The elastic constant C13 and bulk modulus of crystals of space group P6_3/mmc

The table lists the elastic constant C13 and bulk modulus of 8 crystals of space group P6_3/mmc, all calculated with PBEsol in the unnamed code.

| crystal | C13 (GPa) | bulk modulus (GPa) |
|---|---|---|
| WN | 233.1 | 408.9 |
| TiMoN2 | 170.4 | 332.2 |
| LuAuO2 | 109.8 | 133.2 |
| AlCuO2 | 94.6 | 181.9 |
| Ca3BPO3 | 31.8 | 70.1 |
| Sr3BPO3 | 29.5 | 60.0 |
| Ba3BPO3 | 25.7 | 49.3 |
| RbBiTe2 | 18.5 | 27.3 |

A higher bulk modulus usually goes with a higher elastic constant C13, although the trend is not strict. AlCuO2 and LuAuO2 run against this trend: AlCuO2 has the higher bulk modulus (181.9 GPa against 133.2 GPa), yet its elastic constant C13 is lower, 94.6 GPa against 109.8 GPa. Down one group of the periodic table, with only one element changing, the elastic constant C13 falls at each step: Ca3BPO3 31.8 GPa, Sr3BPO3 29.5 GPa, Ba3BPO3 25.7 GPa. At the top of the range in elastic constant C13 stands WN with 233.1 GPa. At the bottom stands RbBiTe2 with 18.5 GPa. The 3 crystals that contain boron have a mean elastic constant C13 of 29.0 GPa, the others one of 125.3 GPa.